**Calculated mean nearest-neighbour distance and density for crystals of two elements**

This table holds the calculated mean nearest-neighbour distance and density of 19 crystals of two elements. The calculations were done in VASP 6.6.1 at the PBE level.

```json
[
  {"crystal": "Ir3Mo (P6_3/mmc)", "mean nearest-neighbour distance (Å)": 2.7250, "density (g/cm³)": 19.05},
  {"crystal": "Au3W (Fm-3m)", "mean nearest-neighbour distance (Å)": 2.8213, "density (g/cm³)": 18.60},
  {"crystal": "Au3Pd (Fm-3m)", "mean nearest-neighbour distance (Å)": 2.8241, "density (g/cm³)": 16.70},
  {"crystal": "NiHg (P4/mmm)", "mean nearest-neighbour distance (Å)": 2.7346, "density (g/cm³)": 13.68},
  {"crystal": "Co3Ir (Cmc2_1)", "mean nearest-neighbour distance (Å)": 2.5245, "density (g/cm³)": 12.81},
  {"crystal": "CdPd2 (P6_3/mmc)", "mean nearest-neighbour distance (Å)": 2.7877, "density (g/cm³)": 10.19},
  {"crystal": "Co2Rh (P-6m2)", "mean nearest-neighbour distance (Å)": 2.5180, "density (g/cm³)": 9.99},
  {"crystal": "BaPd5 (P6/mmm)", "mean nearest-neighbour distance (Å)": 2.8114, "density (g/cm³)": 9.36},
  {"crystal": "MnFe3 (P4/mmm)", "mean nearest-neighbour distance (Å)": 2.4386, "density (g/cm³)": 8.23},
  {"crystal": "PdSe (zinc blende)", "mean nearest-neighbour distance (Å)": 2.4688, "density (g/cm³)": 6.64},
  {"crystal": "TiNi (P4/mmm)", "mean nearest-neighbour distance (Å)": 2.6056, "density (g/cm³)": 6.50},
  {"crystal": "Li2Bi (cubic Laves)", "mean nearest-neighbour distance (Å)": 2.9889, "density (g/cm³)": 5.80},
  {"crystal": "Ge7Sn (Pmm2)", "mean nearest-neighbour distance (Å)": 2.5172, "density (g/cm³)": 5.14},
  {"crystal": "Si3Sn (R3m)", "mean nearest-neighbour distance (Å)": 2.4299, "density (g/cm³)": 3.51},
  {"crystal": "Si4Sn (R-3m)", "mean nearest-neighbour distance (Å)": 2.4107, "density (g/cm³)": 3.30},
  {"crystal": "GeS (zinc blende)", "mean nearest-neighbour distance (Å)": 2.6395, "density (g/cm³)": 3.07},
  {"crystal": "Si4Ge (R3m)", "mean nearest-neighbour distance (Å)": 2.3758, "density (g/cm³)": 2.92},
  {"crystal": "Si3C (P2/m)", "mean nearest-neighbour distance (Å)": 1.9587, "density (g/cm³)": 2.64},
  {"crystal": "Si9C (I-4m2)", "mean nearest-neighbour distance (Å)": 2.2568, "density (g/cm³)": 2.42}
]
```

Crystals with a higher density mostly have a larger mean nearest-neighbour distance as well. Co3Ir and Li2Bi go against this tendency. With a density of 12.81 g/cm³, Co3Ir is above Li2Bi (5.80 g/cm³), while the mean nearest-neighbour distance of Co3Ir, 2.5245 Å, is smaller than that of Li2Bi, 2.9889 Å. A further case that runs against the tendency: MnFe3 has a higher density than GeS (8.23 g/cm³ and 3.07 g/cm³), and still its mean nearest-neighbour distance is smaller, at 2.4386 Å compared with 2.6395 Å for GeS. Li2Bi has the largest mean nearest-neighbour distance of all entries (2.9889 Å), while Si3C has the smallest (1.9587 Å).

Densities from PBE are usually slightly too low, because the volumes it gives are slightly larger than measured.